### Calculated density and volume per atom for crystals of space group P6/mmm

The table lists density and volume per atom for 13 crystals of space group P6/mmm, calculated at the MACE-MPA-0 level with MACE. Mean atomic masses are taken from the formulas, not from the calculations.

| crystal | mean atomic mass (u) | density (g/cm³) | volume per atom (Å³) |
|---|---|---|---|
| LiC6 | 11 | 2.20 | 8.50 |
| Sc2O3 | 28 | 3.01 | 15.24 |
| VAl2 | 35 | 3.98 | 14.58 |
| VP2 | 38 | 4.66 | 13.41 |
| CoSi2 | 38 | 5.28 | 12.07 |
| TaMo2B6 | 49 | 9.01 | 8.96 |
| Ni | 59 | 8.89 | 10.96 |
| TiCo6Ge6 | 64 | 8.14 | 13.14 |
| YCu5 | 68 | 7.42 | 15.16 |
| LaRu3As2 | 99 | 9.22 | 17.77 |
| In | 115 | 6.80 | 28.05 |
| BaZrIr6Si4 | 125 | 12.35 | 16.75 |
| ErPt5 | 190 | 17.28 | 18.31 |

The volumes per atom span 8.50 Å³ (LiC6) to 28.05 Å³ (In). The volume per atom tends to follow the mean atomic mass: a higher mean atomic mass usually comes with a larger volume per atom. The tendency does not hold for Ni and Sc2O3. With a higher mean atomic mass (59 u against 28 u), Ni still has a smaller volume per atom (10.96 Å³ against 15.24 Å³).